**Table of gold-doped crystals with maximum atomic spin moment, change in volume per atom and substitution energy**

We calculate maximum atomic spin moment, change in volume per atom and substitution energy for 9 gold-doped crystals with PBE, running the unnamed code, and list the results below.

| crystal | crystal structure | defect | max. spin moment of an atom (μB) | change in volume (%) | substitution energy (eV) |
|---|---|---|---|---|---|
| Ti2MnNiO6 | R3 | Au-doped, cell of 40 atoms | 3.738 | 1.9 | 2.60 |
| MgRh2O4 | spinel | Au-doped, cell of 56 atoms | 0.069 | 1.3 | 5.91 |
| Zn2Al3InO8 | Cm | Au-doped, cell of 28 atoms | 0.250 | 2.0 | 4.78 |
| Al3CoNiPt | C2/m | Au-doped, cell of 24 atoms | 0.535 | 1.0 | 1.54 |
| MgZn2O3 | P3m1 | Au-doped, cell of 36 atoms | 0.324 | 1.8 | 7.20 |
| Ca3PbF8 | P4/mmm | Au-doped, cell of 48 atoms | 0.594 | -1.3 | 5.60 |
| MgHfSi2O7 | C2 | Au-doped, cell of 44 atoms | 0.487 | 2.1 | 7.10 |
| Rb2MnS2 | Ibam | Au-doped, cell of 30 atoms | 3.980 | 2.6 | 0.82 |
| NiPd5 | P-3m1 | Au-doped, cell of 24 atoms | 0.964 | 0.7 | -0.14 |

Au-doped Rb2MnS2 has the largest maximum atomic spin moment in the table, at 3.980 μB, and Au-doped MgRh2O4 the smallest, at 0.069 μB. The substitution energy and the maximum atomic spin moment tend to move in opposite directions: a higher substitution energy usually comes with a smaller maximum atomic spin moment.

Au-doped MgZn2O3 and Au-doped MgRh2O4 do not fit the tendency. With the higher substitution energy (7.20 eV against 5.91 eV), Au-doped MgZn2O3 still has the larger maximum atomic spin moment (0.324 μB against 0.069 μB). The comparison of Au-doped MgHfSi2O7 with Au-doped Zn2Al3InO8 yields a further exception. Here Au-doped MgHfSi2O7 shows the higher substitution energy, 7.10 eV against 4.78 eV for Au-doped Zn2Al3InO8, and still its maximum atomic spin moment is larger, namely 0.487 μB rather than 0.250 μB. Mean maximum atomic spin moment: 0.293 μB for the 3 crystals that contain magnesium, 1.677 μB for all others.